## Crystals of two elements: mean nearest-neighbour distance and density

We calculated the mean nearest-neighbour distance and density of 9 crystals of two elements with WC in GPAW 26.7.0, and the results are listed below. We did not calculate the mean atomic mass. It is simply worked out from the chemical formula.

| crystal | structure | mean atomic mass (u) | mean nearest-neighbour distance (Å) | density (g/cm³) |
|---|---|---|---|---|
| MnS | Cmc2_1 | 43 | 2.3184 | 3.72 |
| Si3Sn | R3m | 51 | 2.4115 | 3.61 |
| GaSb | zinc blende | 96 | 2.6464 | 5.57 |
| AlSb | zinc blende | 74 | 2.6631 | 4.25 |
| MgTe | zinc blende | 76 | 2.7882 | 3.78 |
| InSb | zinc blende | 118 | 2.8130 | 5.73 |
| ZrSe2 | fluorite | 83 | 2.8193 | 6.00 |
| Nb3Ag | Fm-3m | 97 | 2.8292 | 9.21 |
| ZnAu3 | Cu3Au type | 164 | 2.8618 | 16.44 |

A larger mean nearest-neighbour distance mostly goes with a higher density here, although the trend is not strict. Not every crystal fits, though. MgTe has a larger mean nearest-neighbour distance than GaSb (2.7882 Å against 2.6464 Å), yet a lower density (3.78 g/cm³ against 5.57 g/cm³). Of all the crystals in the table, ZnAu3 has the largest mean nearest-neighbour distance at 2.8618 Å, while MnS has the smallest mean nearest-neighbour distance at 2.3184 Å. AlSb 2.6631 Å, GaSb 2.6464 Å, InSb 2.8130 Å: along this series, where one element moves down its group, the mean nearest-neighbour distance neither rises nor falls all the way.